**Films that contain silicon compared by mean nearest-neighbour distance and surface energy**

Calculated values of mean nearest-neighbour distance and surface energy for 10 films that contain silicon are collected in the table. The calculations used PET-OMat-S in UPET.

```
crystal          crystal structure    film  mean nearest-neighbour distance (Å)  surface energy (J/m²)
SiO2(0001)                  P3_221  10.9 Å                                 1.60                   2.24
Si4GeC(010)                   Imm2   3.7 Å                                 2.19                   1.02
Co2PtSi6(001)                 Immm  17.1 Å                                 2.32                   1.63
CdSiAs2(11-20)                 R3m   8.3 Å                                 2.41                   0.21
Ru5Si3(100)                   Pbam   7.8 Å                                 2.41                   2.41
Pd5PtSi3(010)                 Amm2  22.4 Å                                 2.45                   1.36
TiVSi4(010)                   Amm2   3.5 Å                                 2.45                   1.95
WSi2(0001)                  P6_222  11.1 Å                                 2.52                   1.62
VMo4Si2Ge(101)              I4/mcm  10.8 Å                                 2.54                   2.03
TiTaSi2Ge2(110)               F222   8.4 Å                                 2.56                   1.98
```

The surface energy is highest for Ru5Si3(100) (2.41 J/m²) and lowest for CdSiAs2(11-20) (0.21 J/m²). The surface energy does not follow the mean nearest-neighbour distance in any clear way across these crystals.